# Crystals of space group Pm compared by mean nearest-neighbour distance and density

Below are 11 crystals of space group Pm. The mean nearest-neighbour distance and density shown for them are PBEsol results from the unnamed code. One column is different. The mean atomic mass comes from the formula, not from the calculations.

```
crystal,mean nearest-neighbour distance (Å),density (g/cm³),mean atomic mass (u)
Cu2SeC2SN2,1.4876,3.380,36.3
Hf2GeN4,1.9441,7.850,69.4
TaNbBi2O10,1.9556,6.715,60.8
TaVS5,2.2820,4.652,56.0
NiPd3Si3Ge,2.3839,7.814,66.9
Ti4Ni3RuSi4,2.3944,6.105,48.4
Pd8Si3Ge,2.4000,9.838,84.0
PdPt3Si4,2.4217,11.274,100.5
AlGa3SbAs2P,2.4351,4.781,67.3
NiPd2PtGe4,2.4360,10.302,94.6
ZrSiGe4Sn2,2.5349,5.037,80.9
```

Put the mean nearest-neighbour distance next to the mean atomic mass. Where the mean nearest-neighbour distance is larger, the mean atomic mass is mostly higher as well. Not every pair follows this. For Ti4Ni3RuSi4, the mean nearest-neighbour distance is 2.3944 Å, above the 1.9441 Å of Hf2GeN4. But the mean atomic mass of Ti4Ni3RuSi4 is 48.4 u, which is lower than the 69.4 u of Hf2GeN4. Here is another exception. ZrSiGe4Sn2 has the larger mean nearest-neighbour distance, 2.5349 Å against 2.4217 Å for PdPt3Si4. Still, its mean atomic mass is lower: 80.9 u against 100.5 u.